### Calculated elastic constant C11, elastic constant C13 and bulk modulus of crystals that contain sulfur

We calculate the elastic constant C11, elastic constant C13 and bulk modulus of 13 crystals that contain sulfur with PBE+D3, using SIESTA, and collect the results in the table below.

| crystal | structure | C11 (GPa) | C13 (GPa) | bulk modulus (GPa) |
|---|---|---|---|---|
| CdHgS2 | P-4m2 | 98.2 | 64 | 69 |
| MgHgS2 | P-4m2 | 87.9 | 54 | 60 |
| Mg2CdHg2S5 | I-4m2 | 85.4 | 54 | 59 |
| ZnCdSeS | P3m1 | 87.6 | 50 | 66 |
| CdS | wurtzite | 80.8 | 44 | 59 |
| MgHgS2 | R3m | 84.8 | 44 | 59 |
| Cd2SeS | R3m | 82.2 | 42 | 57 |
| Mg2SeS | R3m | 82.5 | 36 | 53 |
| Ga2CdS4 | I-4 | 61.1 | 36 | 42 |
| Ba3Se2S | P-6m2 | 62.3 | 28 | 42 |
| Ca3Se2S | P-6m2 | 91.0 | 27 | 53 |
| Sb2TeSeS | R3m | 88.6 | 24 | 39 |
| GaInS2 | R3m | 84.3 | 13 | 31 |

You can see a tendency for the elastic constant C13 to be higher where the bulk modulus is higher. Ca3Se2S does not fit this tendency: its bulk modulus is higher than that of Ga2CdS4 (53 GPa against 42 GPa), yet its elastic constant C13 is lower, 27 GPa against 36 GPa. The 4 crystals that contain mercury have a mean bulk modulus of 62 GPa. The others average 49 GPa.